## Minimum direct gaps of crystals of two elements: Calculated Values

The minimum direct gaps of 9 crystals of two elements were computed in GPAW 26.7.0 at the TASK level and are listed here. All calculations use structures previously relaxed with r2SCAN+D3(BJ). The mean atomic mass is not a calculated result but follows from the formula.

```
crystal	structure	minimum direct gap (eV)	mean atomic mass (u)
BeSe	P-3m1	5.6	43.99
BeTe	P-3m1	3.8	68.31
As2S3	P2_1/c	2.9	49.20
HgBr2	P4_2/nmc	2.5	120.13
Sb2S3	Pnma	2.1	67.94
WS2	P6_3/mmc	2.0	82.65
SnSe2	CdI2 type	1.9	92.22
InSe	R3m	1.5	96.90
HgTe	P3_221	1.3	164.09
```

The minimum direct gap ranges from 1.3 eV for HgTe to 5.6 eV for BeSe. Crystals with a larger minimum direct gap mostly have a lower mean atomic mass. Compare HgBr2 with WS2: the minimum direct gap is 2.5 eV against 2.0 eV, while the mean atomic mass is 120.13 u against 82.65 u, so HgBr2 has the higher mean atomic mass despite the larger minimum direct gap.